## Crystals that contain carbon: density of states near the Fermi level and Fermi velocity

The following table gives the density of states near the Fermi level and Fermi velocity of 8 crystals that contain carbon, as calculated with r2SCAN+rVV10 in VASP. The calculations used structures that had previously been relaxed with PBE. The mean atomic mass required no calculation of the crystal and was obtained from the formula alone.

| crystal | DOS within 0.2 eV of the Fermi level (states/eV per atom) | mean Fermi velocity (×10⁵ m/s) | mean atomic mass (u) |
|---|---|---|---|
| TaNbSiC (R3m) | 0.7 | 5.145 | 78.49 |
| NbGeSnC (Pmm2) | 0.5 | 4.624 | 74.06 |
| VWCO (R3m) | 0.4 | 4.516 | 65.70 |
| VWCN (R3m) | 0.4 | 4.613 | 65.20 |
| TaCrC2 (P-6m2) | 0.6 | 3.628 | 64.24 |
| TiMoCN (R3m) | 0.4 | 5.494 | 42.46 |
| TiVC2 (R-3m) | 0.4 | 4.235 | 30.71 |
| Ti2CN (R-3m) | 0.3 | 6.222 | 30.44 |

The density of states near the Fermi level ranged from 0.3 states/eV per atom for Ti2CN to 0.7 states/eV per atom for TaNbSiC. A tendency was apparent for the density of states near the Fermi level to be higher in crystals whose mean atomic mass was higher. An exception to this tendency was VWCO: its mean atomic mass was higher than that of TaCrC2 (65.70 u against 64.24 u), yet its density of states near the Fermi level was lower (0.4 states/eV per atom against 0.6 states/eV per atom).

The calculations themselves did not show that all the crystals were attainable, and some were known only as theoretical structures.